# Iron-doped crystals and their calculated distance to the site's neighbours and change in volume per atom

The distance to the site's neighbours and change in volume per atom of 14 iron-doped crystals are listed in the table below. All values were calculated at the PET-OMat-S level with UPET.

| crystal | crystal structure | defect | mean distance to neighbours (Å) | change in volume (%) |
|---|---|---|---|---|
| MgZn2O3 | I-4m2 | Fe-doped, −2.4% biaxial strain in the (001) plane, cell of 54 atoms | 1.965 | 0.08 |
| La2Ti2O7 | Cmc2_1 | Fe-doped, cell of 44 atoms | 1.997 | −0.86 |
| TiCrO4 | Cmmm | Fe-doped, cell of 24 atoms | 2.002 | 0.88 |
| BaTiO3 | Amm2 | Fe-doped, cell of 30 atoms | 2.019 | −0.70 |
| MgZn3O4 | Amm2 | Fe-doped, cell of 32 atoms | 2.049 | 0.36 |
| In2O3 | R-3c | Fe-doped, cell of 40 atoms | 2.104 | −1.38 |
| In2AsP | P3m1 | Fe-doped, cell of 36 atoms | 2.403 | −1.80 |
| AlCo | P4/mmm | Fe-doped, −0.5% biaxial strain in the (001) plane, cell of 32 atoms | 2.459 | −0.02 |
| Al3Ni2 | P-3m1 | Fe-doped, cell of 45 atoms | 2.532 | 0.13 |
| MnCoSb4 | P2/m | Fe-doped, cell of 24 atoms | 2.567 | 0.05 |
| NiPt | R-3m | Fe-doped, cell of 32 atoms | 2.609 | −1.18 |
| HfCoBi | half-Heusler | Fe-doped, cell of 24 atoms | 2.667 | 0.18 |
| Cs2MnTe2 | C2/c | Fe-doped, cell of 30 atoms | 2.709 | −0.50 |
| TiPt3 | Cu3Au type | Fe-doped, cell of 32 atoms | 2.733 | −0.95 |

Of all entries, Fe-doped TiPt3 shows the largest distance to the site's neighbours (2.733 Å) and Fe-doped MgZn2O3 the smallest (1.965 Å). Within this set, the change in volume per atom and the distance to the site's neighbours appear to be unrelated. A mean distance to the site's neighbours of 2.023 Å is obtained for the 6 crystals that contain oxygen, and one of 2.585 Å for the remaining crystals.